Density of states near the Fermi level, density and volume per atom in a set of crystals of space group R3m

The table below lists the density of states near the Fermi level, density and volume per atom of 11 crystals of space group R3m, as calculated with TPSS in VASP 6.6.1.

| crystal | DOS within 0.2 eV of the Fermi level (states/eV per atom) | density (g/cm³) | volume per atom (Å³) |
|---|---|---|---|
| SiPb3 | 0.268 | 7.35 | 36.705 |
| SiSn3 | 0.064 | 5.01 | 31.829 |
| SiGeSn2 | 0.176 | 4.89 | 28.734 |
| InBSb2 | 0.210 | 5.80 | 26.427 |
| RuSnAs2 | 0.621 | 6.29 | 24.401 |
| GaBSb2 | 0.053 | 5.69 | 23.625 |
| ZrHf2AsC | 0.534 | 10.05 | 17.688 |
| ZrHf2CN | 0.722 | 10.73 | 14.680 |
| B2SbN | 0.199 | 5.37 | 12.160 |
| ZrVCN | 0.454 | 6.54 | 10.674 |
| Ti2NbVN4 | 0.516 | 6.35 | 9.658 |

A higher density is usually accompanied by a higher density of states near the Fermi level in this table. Not every crystal fits. SiPb3 has a higher density than RuSnAs2 (7.35 g/cm³ against 6.29 g/cm³), but a lower density of states near the Fermi level (0.268 states/eV per atom against 0.621 states/eV per atom). The density of states near the Fermi level ranges from 0.053 states/eV per atom for GaBSb2 to 0.722 states/eV per atom for ZrHf2CN. A mean density of states near the Fermi level of 0.570 states/eV per atom is found for the 3 entries that contain zirconium, against 0.263 states/eV per atom for the rest of the table.